# Calculated bulk modulus, density and shear modulus of crystals of three elements

Using MACE, we computed the bulk modulus, density and shear modulus of 11 crystals of three elements at the MACE-MPA-0 level. The results are listed in the table.

| crystal | structure | bulk modulus (GPa) | density (g/cm³) | shear modulus (GPa) |
|---|---|---|---|---|
| Si2Bi2O7 | Fd-3m | 217 | 7.9 | 86 |
| Ti3Nb2Ru5 | P2/m | 215 | 9.1 | 67 |
| Nb3Co7Mo3 | R3m | 212 | 9.5 | 81 |
| Nb5SbO6 | I4/mmm | 175 | 7.0 | 57 |
| Fe5CuPt2 | Cmmm | 172 | 11.6 | 55 |
| ZrTiSi2 | Pmn2_1 | 147 | 5.0 | 94 |
| ZrTaSi2 | P4/mmm | 130 | 7.6 | 75 |
| CrCoAs2 | Pmc2_1 | 113 | 7.6 | 68 |
| RbAsO3 | cubic perovskite | 101 | 5.7 | 88 |
| V2Cd2O7 | C2/m | 81 | 4.4 | 27 |
| In2SbAs | P4/nmm | 52 | 6.8 | 17 |

A higher bulk modulus is, for most of the crystals, accompanied by a higher density. This trend is not without exceptions. Si2Bi2O7 has a higher bulk modulus than Fe5CuPt2 (217 GPa against 172 GPa), yet its density is lower (7.9 g/cm³ against 11.6 g/cm³).

The same kind of exception also holds for ZrTiSi2 and CrCoAs2, where the bulk modulus of ZrTiSi2 (147 GPa) is higher than that of CrCoAs2 (113 GPa), although the density of ZrTiSi2 (5.0 g/cm³) is lower than the 7.6 g/cm³ of CrCoAs2. A mean density of 6.2 g/cm³ is found for the 4 crystals that contain oxygen, and one of 8.2 g/cm³ for all others.